Below are volume per atom, formation energy and maximum atomic spin moment of 14 crystals that contain chromium. All values were calculated in VASP with PBE.

| crystal | structure | volume per atom (Å³) | formation energy (eV/atom) | max. spin moment of an atom (μB) |
|---|---|---|---|---|
| CrGa2Co3W2 | Pn-3m | 12.9 | -0.02 | 0.7 |
| SrCr9P5 | P6_3/mmc | 14.0 | -0.41 | 0.6 |
| CsCrS2 | R-3m | 23.3 | -0.84 | 3.0 |
| Zr9Cr4Si | P6_3/mmc | 19.3 | -0.07 | 0.0 |
| Nb6Cr8Co8Ge7 | Fm-3m | 13.2 | -0.15 | 0.3 |
| TiCrTe2 | P-3m1 | 22.4 | -0.32 | 3.5 |
| MnCr5Sb3 | Imm2 | 17.6 | 0.31 | 3.7 |
| Cr2Ru3Si | P6_3/mmc | 14.0 | 0.14 | 2.0 |
| Cr6Co16Si7 | I4/mmm | 11.5 | -0.24 | 2.6 |
| NbCr3Rh2C | I-42d | 13.3 | 0.08 | 1.7 |
| LuCr6Si6 | P6/mmm | 13.2 | -0.37 | 0.0 |
| YCr2Ga3 | P6/mmm | 17.9 | -0.18 | 2.8 |
| Y2MnCr5 | R3m | 15.5 | 0.28 | 0.0 |
| Mg4Cr2Ag3 | C2/m | 19.2 | 0.23 | 3.8 |

Here the formation energy says little about the maximum atomic spin moment.